Crystals that contain silver: computed minimum direct gaps

For 9 crystals that contain silver we compute the minimum direct gaps with MGGAC in VASP 6.6.1. The table gives the values. A relaxation with r2SCAN precedes these calculations and fixes the structures. The formula fixes the mean atomic mass, so this column is not a calculated result.

```json
[
  {"crystal": "Al2Ag2SeS3", "structure": "C2", "minimum direct gap (eV)": 2.84, "mean atomic mass (u)": 55.6},
  {"crystal": "GaAgSe2", "structure": "P3m1", "minimum direct gap (eV)": 1.33, "mean atomic mass (u)": 83.9},
  {"crystal": "TlAgSe", "structure": "Pnma", "minimum direct gap (eV)": 1.10, "mean atomic mass (u)": 130.4},
  {"crystal": "GaAgO2", "structure": "P3m1", "minimum direct gap (eV)": 1.98, "mean atomic mass (u)": 52.4},
  {"crystal": "ZnAg2SiS4", "structure": "Pmn2_1", "minimum direct gap (eV)": 2.34, "mean atomic mass (u)": 54.7},
  {"crystal": "YAgO2", "structure": "P6_3/mmc", "minimum direct gap (eV)": 3.37, "mean atomic mass (u)": 57.2},
  {"crystal": "TlAgS", "structure": "Pnma", "minimum direct gap (eV)": 0.77, "mean atomic mass (u)": 114.8},
  {"crystal": "TlAgTe", "structure": "Pnma", "minimum direct gap (eV)": 1.20, "mean atomic mass (u)": 146.6},
  {"crystal": "AgGaS2", "structure": "P3m1", "minimum direct gap (eV)": 1.93, "mean atomic mass (u)": 60.4}
]
```

YAgO2 gives the largest minimum direct gap, 3.37 eV. At the other end, TlAgS gives 0.77 eV. Sorting by mean atomic mass, we find that the minimum direct gap mostly falls as the mean atomic mass rises. YAgO2 departs from this tendency. Its mean atomic mass is higher than that of GaAgO2 (57.2 u against 52.4 u), but its minimum direct gap is larger (3.37 eV against 1.98 eV). Averaging over the 3 crystals that contain thallium, we obtain a minimum direct gap of 1.02 eV. The remaining crystals average 2.30 eV.